The following table gives the density, formation energy, lattice parameter c and mean nearest-neighbour distance of 7 crystals of space group C2/m that contain sulfur, as calculated in SIESTA with PW91.

```
crystal   density (g/cm³)  formation energy (eV/atom)   c (Å)  mean nearest-neighbour distance (Å)
Pb6Se5S              7.71                     -0.6392  7.6085                                 3.07
Sn6Se5S              5.65                     -0.4979  7.4313                                 3.00
Sn8Se5S3             5.48                     -0.5007  7.3778                                 2.98
Ge6Se5S              5.19                     -0.2714  6.9670                                 2.81
Cd8Se5S3             6.40                     -0.5519  6.9225                                 2.79
Cd2SeS               6.33                     -0.5887  6.8936                                 2.70
Pb2SO5               6.62                     -1.3038  7.2049                                 1.83
```

At the upper end of the lattice parameter c values is Pb6Se5S, with 7.6085 Å. At the lower end is Cd2SeS, with 6.8936 Å. The mean nearest-neighbour distance and the lattice parameter c mostly move in the same direction. A crystal with a larger mean nearest-neighbour distance usually also has a larger lattice parameter c.

One exception: Cd8Se5S3 has a larger mean nearest-neighbour distance than Pb2SO5 (2.79 Å against 1.83 Å), while the lattice parameter c of Cd8Se5S3 is smaller (6.9225 Å against 7.2049 Å). The series Ge6Se5S 6.9670 Å, Sn6Se5S 7.4313 Å, Pb6Se5S 7.6085 Å differs only in one element, taken further down the same group each time. Along it, the lattice parameter c increases steadily.